Listed below are the band gap and mean nearest-neighbour distance of 14 crystals that contain titanium, as calculated with PBE+SOC using the unnamed plane-wave code. The column for the mean atomic mass contains no calculated results, since this quantity is determined by the formula.

```json
[
  {"crystal": "TiGe", "structure": "I-4m2", "band gap (eV)": 0.00, "mean nearest-neighbour distance (Å)": 2.5705, "mean atomic mass (u)": 60.25},
  {"crystal": "TiPtSi", "structure": "half-Heusler", "band gap (eV)": 0.75, "mean nearest-neighbour distance (Å)": 2.5526, "mean atomic mass (u)": 90.34},
  {"crystal": "TiPdSi", "structure": "half-Heusler", "band gap (eV)": 0.74, "mean nearest-neighbour distance (Å)": 2.5438, "mean atomic mass (u)": 60.79},
  {"crystal": "TiNiSi", "structure": "half-Heusler", "band gap (eV)": 0.76, "mean nearest-neighbour distance (Å)": 2.4152, "mean atomic mass (u)": 44.88},
  {"crystal": "TiC", "structure": "rock salt", "band gap (eV)": 0.00, "mean nearest-neighbour distance (Å)": 2.1663, "mean atomic mass (u)": 29.94},
  {"crystal": "HfTi2N3", "structure": "P-3m1", "band gap (eV)": 0.00, "mean nearest-neighbour distance (Å)": 2.1646, "mean atomic mass (u)": 52.71},
  {"crystal": "HfTi2N3", "structure": "P2/m", "band gap (eV)": 0.00, "mean nearest-neighbour distance (Å)": 2.1591, "mean atomic mass (u)": 52.71},
  {"crystal": "HfTi2N3", "structure": "P2_1/m", "band gap (eV)": 0.00, "mean nearest-neighbour distance (Å)": 2.1348, "mean atomic mass (u)": 52.71},
  {"crystal": "KTi2BiO6", "structure": "Fm-3m", "band gap (eV)": 1.02, "mean nearest-neighbour distance (Å)": 2.1265, "mean atomic mass (u)": 43.98},
  {"crystal": "ZrHf2TiO8", "structure": "C222", "band gap (eV)": 2.95, "mean nearest-neighbour distance (Å)": 2.0206, "mean atomic mass (u)": 52.01},
  {"crystal": "Zr3TiO8", "structure": "I-42m", "band gap (eV)": 3.41, "mean nearest-neighbour distance (Å)": 1.9885, "mean atomic mass (u)": 37.46},
  {"crystal": "Hf3TiO8", "structure": "I-42m", "band gap (eV)": 3.41, "mean nearest-neighbour distance (Å)": 1.9830, "mean atomic mass (u)": 59.28},
  {"crystal": "TiSn3O8", "structure": "I-42m", "band gap (eV)": 1.76, "mean nearest-neighbour distance (Å)": 1.9737, "mean atomic mass (u)": 44.33},
  {"crystal": "TiSiC2", "structure": "P6_3mc", "band gap (eV)": 1.01, "mean nearest-neighbour distance (Å)": 1.9252, "mean atomic mass (u)": 24.99}
]
```

Along the series TiNiSi 0.76 eV, TiPdSi 0.74 eV, TiPtSi 0.75 eV, in which one element is replaced by the one below it in the same group, the band gap does not change monotonically. Where the band gap is larger, the mean nearest-neighbour distance is mostly smaller. One deviation from the trend is found when TiPtSi is compared with HfTi2N3 (P-3m1): with a larger band gap (0.75 eV against 0.00 eV), TiPtSi nevertheless has a mean nearest-neighbour distance that is larger (2.5526 Å against 2.1646 Å). TiNiSi and HfTi2N3 (P2_1/m) constitute a further exception. The band gap of TiNiSi (0.76 eV) is larger than that of HfTi2N3 (P2_1/m) (0.00 eV), but its mean nearest-neighbour distance (2.4152 Å) is larger than that of HfTi2N3 (P2_1/m) (2.1348 Å). Averaged over the 5 crystals that contain oxygen, the band gap is 2.51 eV. For the other crystals, the average is 0.36 eV.